## Exercise: maximum shift of a host atom and defect formation energy across point defects in crystals that contain nitrogen

Consider 13 point defects in crystals that contain nitrogen. For each of them, maximum shift of a host atom and defect formation energy were calculated with MACE-MPA-0, using MACE, and the results are collected in the table.

```
crystal     crystal structure                                             defect  max. shift of a host atom (Å)  defect formation energy (eV)
Ge2SiN4                P2_1/m         Ge vacancy (site 1 of 2), cell of 27 atoms                           0.15                          9.04
InAlN2                  I-42d                       Al vacancy, cell of 31 atoms                           0.22                          8.78
AlGa5In2N8                 Pm                  Ga interstitial, cell of 33 atoms                           0.93                          5.05
AlB2N3                     Cm          N vacancy (next to 2 B), cell of 29 atoms                           0.80                          4.91
Si3Ge3N8                   Cc          N vacancy (site 6 of 8), cell of 27 atoms                           0.34                          3.54
Si5GeN8                   I-4  Ge-on-Si antisite (site 2 of 2), cell of 28 atoms                           0.09                          2.52
Hf4CN3                  Pm-3m         Hf vacancy (next to 6 N), cell of 31 atoms                           0.08                          2.08
AlN                  P6_3/mmc                  Li interstitial, cell of 33 atoms                           0.13                          1.24
ZrHf4N5                  R-3m  Zr-on-Hf antisite (site 2 of 2), cell of 30 atoms                           0.06                          0.16
Ta2NbN3                   P-6  Nb-on-Ta antisite (6-fold site), cell of 36 atoms                           0.02                          0.14
ZrHfN2                 P4/nmm                Zr-on-Hf antisite, cell of 32 atoms                           0.07                          0.11
WMoN2                    P3m1          W vacancy (site 1 of 2), cell of 31 atoms                           0.10                         -0.10
Al3InN4                 Pm-3m                Al-on-In antisite, cell of 32 atoms                           0.11                         -4.76
```

As a rule, though not without exceptions, a larger maximum shift of a host atom goes together with a higher defect formation energy in this table. The Al-on-In antisite in Al3InN4 runs against this trend. Its maximum shift of a host atom is larger than that of the Zr-on-Hf antisite in ZrHf4N5 (0.11 Å against 0.06 Å), yet its defect formation energy is lower (-4.76 eV against 0.16 eV). Reading down the column, the Ge vacancy in Ge2SiN4 has the highest defect formation energy, 9.04 eV, and the Al-on-In antisite in Al3InN4 the lowest, -4.76 eV.